For 14 crystals that contain lithium, the volume per atom, minimum direct gap and density given here come from r2SCAN calculations run in GPAW 26.7.0. Unlike the other columns, the mean atomic mass follows directly from the formula.

```
crystal	structure	volume per atom (Å³)	mean atomic mass (u)	minimum direct gap (eV)	density (g/cm³)
LiInTe2	I-42d	33.309	94.2	1.92	4.7
Cs2LiLaCl6	Fm-3m	30.686	62.4	5.28	3.4
LiAlTe2	I-42d	30.252	72.3	2.79	4.0
LiGaTe2	I4/mcm	27.168	83.0	0.46	5.1
LiSbS2	P3m1	25.701	48.2	1.10	3.1
Li2S	Pn-3m	23.972	15.3	3.59	1.1
LiScS2	R-3m	17.989	29.0	2.81	2.7
Li2ZnGe	F-43m	14.300	38.0	0.91	4.4
Li2InRhO4	P-3m1	12.713	37.0	0.76	4.8
LiInO2	P-6m2	12.311	38.4	1.57	5.2
LiC	Immm	11.833	9.5	3.99	1.3
LiAsF6	R-3	11.595	24.5	6.47	3.5
NaLiSiH6	F-43m	9.469	7.1	2.52	1.2
LiHF2	R-3m	8.453	11.5	9.23	2.3
```

As a rule, though not strictly, mean atomic masses and densities rise together in this table. Compare Cs2LiLaCl6 with Li2InRhO4: the mean atomic mass is 62.4 u against 37.0 u, while the density is 3.4 g/cm³ against 4.8 g/cm³, so the density of Cs2LiLaCl6 is lower despite its higher mean atomic mass. Cs2LiLaCl6 is less dense than Li2InRhO4 although its atoms are heavier. They take up more room, with a volume per atom of 30.686 Å³ against 12.713 Å³, and since density is mean atomic mass divided by volume per atom, this accounts for the difference. The same deviation occurs for LiInTe2 and LiInO2. With a mean atomic mass of 94.2 u against 38.4 u, LiInTe2 has the higher mean atomic mass, while its density (4.7 g/cm³) is lower than that of LiInO2 (5.2 g/cm³). More room per atom makes LiInTe2 less dense than LiInO2 even though its atoms are heavier. The volumes per atom are 33.309 Å³ and 12.311 Å³, and density is the mean atomic mass divided by the volume per atom. The density of LiInO2, 5.2 g/cm³, is the highest density listed, while that of Li2S, 1.1 g/cm³, is the lowest density. The 3 crystals that contain indium have a mean density of 4.9 g/cm³, the others one of 2.9 g/cm³.